# Table of longitudinal speed of sound, Debye temperature and density for crystals of space group P-4m2

Here are 13 crystals of space group P-4m2 with their longitudinal speed of sound, Debye temperature and density. The values were calculated with PET-OMat-S, using UPET.

| crystal | longitudinal speed of sound (km/s) | elastic Debye temperature (K) | density (g/cm³) |
|---|---|---|---|
| Al3CuAs2S2 | 5.87 | 391.69 | 3.5 |
| Mn4GaCo2Si | 6.42 | 533.48 | 7.9 |
| Sc2Co3Ru3C2 | 6.72 | 536.33 | 8.0 |
| Y2O3 | 6.26 | 458.83 | 4.7 |
| InAuP2 | 3.62 | 198.53 | 6.7 |
| GaInP2 | 5.18 | 338.12 | 4.3 |
| CdHgS2 | 3.54 | 191.11 | 5.9 |
| ZnHgSe2 | 3.36 | 191.36 | 6.5 |
| SrPdPt | 3.74 | 234.05 | 10.5 |
| In2SbAs | 3.66 | 204.86 | 5.4 |
| TiV3W8 | 4.75 | 301.29 | 13.6 |
| CdSnAs2 | 3.57 | 200.06 | 5.3 |
| FeCo4Ni3 | 5.86 | 482.56 | 8.9 |

If you sort the crystals by density, the Debye temperature jumps around without any clear trend. If you separate out the 3 crystals that contain arsenic, their mean density is 4.7 g/cm³, compared with 7.7 g/cm³ for the rest. TiV3W8 has the highest density in the table, at 13.6 g/cm³. The lowest density belongs to Al3CuAs2S2, at 3.5 g/cm³.